This file covers 14 crystals that contain selenium. Their density, volume per atom and formation energy are results of calculations with PET-OMat-S in UPET, not measured values. Mean atomic masses are derived from the formulas and do not depend on the calculations.

<table>
<tr><th>crystal</th><th>mean atomic mass (u)</th><th>density (g/cm³)</th><th>volume per atom (Å³)</th><th>formation energy (eV/atom)</th></tr>
<tr><td>Au2GePbSe4 (I-4)</td><td>124</td><td>7.1</td><td>29.10</td><td>-0.135</td></tr>
<tr><td>Hg7SeS6 (Imm2)</td><td>120</td><td>7.2</td><td>27.51</td><td>-0.132</td></tr>
<tr><td>CdPb3Se2S2 (R3m)</td><td>120</td><td>7.4</td><td>26.84</td><td>-0.531</td></tr>
<tr><td>Cd2Ge2Te2SeS (Pmm2)</td><td>92</td><td>5.6</td><td>27.18</td><td>-0.269</td></tr>
<tr><td>Zn2TeSe (I-42d)</td><td>84</td><td>5.3</td><td>26.47</td><td>-0.581</td></tr>
<tr><td>GaInSe3 (R3c)</td><td>84</td><td>5.7</td><td>24.57</td><td>-0.408</td></tr>
<tr><td>AlSnAsSe (P4/mmm)</td><td>75</td><td>5.4</td><td>22.90</td><td>-0.215</td></tr>
<tr><td>MgZnTeSe (Cc)</td><td>74</td><td>4.3</td><td>28.45</td><td>-0.811</td></tr>
<tr><td>MnGa2Se4 (I-42m)</td><td>73</td><td>4.7</td><td>25.54</td><td>-0.558</td></tr>
<tr><td>Zn6TeSe3S2 (C2)</td><td>68</td><td>4.9</td><td>23.32</td><td>-0.689</td></tr>
<tr><td>Zn4CdSe2S3 (Cm)</td><td>63</td><td>4.6</td><td>22.62</td><td>-0.734</td></tr>
<tr><td>ZnAl2Se4 (spinel)</td><td>62</td><td>4.7</td><td>21.83</td><td>-0.796</td></tr>
<tr><td>Al4SeS3 (Pm)</td><td>35</td><td>2.4</td><td>24.52</td><td>-0.780</td></tr>
<tr><td>Na8SeS3 (Pm-3m)</td><td>30</td><td>2.0</td><td>24.39</td><td>-1.076</td></tr>
</table>

Of the crystals listed, CdPb3Se2S2 has the highest density (7.4 g/cm³) and Na8SeS3 the lowest (2.0 g/cm³). Across the table, the mean atomic mass mostly rises with the density, though not in every case.

The tendency does not hold for ZnAl2Se4 and MgZnTeSe. Although the density of ZnAl2Se4 is higher (4.7 g/cm³ compared with 4.3 g/cm³), its mean atomic mass, 62 u, is lower than that of MgZnTeSe, 74 u. Compared with ZnAl2Se4, MgZnTeSe has heavier atoms, yet a lower density. The explanation is its volume per atom of 28.45 Å³, which exceeds the 21.83 Å³ of ZnAl2Se4.